Table of density of states near the Fermi level and maximum atomic spin moment for nickel-doped crystals

For this table I ran the unnamed code with r2SCAN on 7 nickel-doped crystals and took their density of states near the Fermi level and maximum atomic spin moment from the output. All structures had been relaxed with PBEsol first, and I used them as they were.

```
crystal,crystal structure,defect,DOS within 0.4 eV of the Fermi level (states/eV per atom),max. spin moment of an atom (μB)
ZrTi2Cr2N5,R3m,"Ni-doped, cell of 40 atoms",0.26,2.3
HfCo2,cubic Laves,"Ni-doped, cell of 24 atoms",0.79,1.3
TaCo6Mo,P-6m2,"Ni-doped, cell of 24 atoms",0.63,0.8
Fe,bcc,"Ni-doped, cell of 32 atoms",0.64,2.7
AuPt7,Fm-3m,"Ni-doped, cell of 32 atoms",1.16,1.1
CoRh,WC type,"Ni-doped, cell of 36 atoms",0.83,2.2
Fe6PdPt,P4/mmm,"Ni-doped, cell of 32 atoms",0.77,3.0
```

Density of states near the Fermi level and maximum atomic spin moment don't seem to be connected here in any obvious way.